We calculated the lattice parameter c, shear modulus, band gap and transverse speed of sound of 7 crystals of space group Cc that contain arsenic with PBEsol, using the unnamed plane-wave code. The values are collected below.

| crystal | c (Å) | shear modulus (GPa) | band gap (eV) | transverse speed of sound (km/s) |
|---|---|---|---|---|
| CuGe2As3 | 6.856 | 35 | 0.000 | 2.53 |
| CdSnAsP | 7.230 | 27 | 0.000 | 2.24 |
| CdPbAsP | 7.404 | 22 | 0.000 | 1.85 |
| In3AsP2 | 7.281 | 30 | 0.238 | 2.45 |
| ZnSnAsP | 7.030 | 37 | 0.325 | 2.68 |
| GaIn2AsP2 | 7.067 | 35 | 0.494 | 2.67 |
| Ga2InAsP2 | 6.889 | 42 | 0.839 | 2.94 |

The 3 crystals that contain indium have a mean band gap of 0.524 eV, the others one of 0.081 eV. There is a general tendency for the band gap to be larger in crystals where the transverse speed of sound is higher. The tendency does not hold for CuGe2As3 and In3AsP2. With a transverse speed of sound of 2.53 km/s against 2.45 km/s, CuGe2As3 still has a band gap of 0.000 eV, which is smaller than the 0.238 eV of In3AsP2.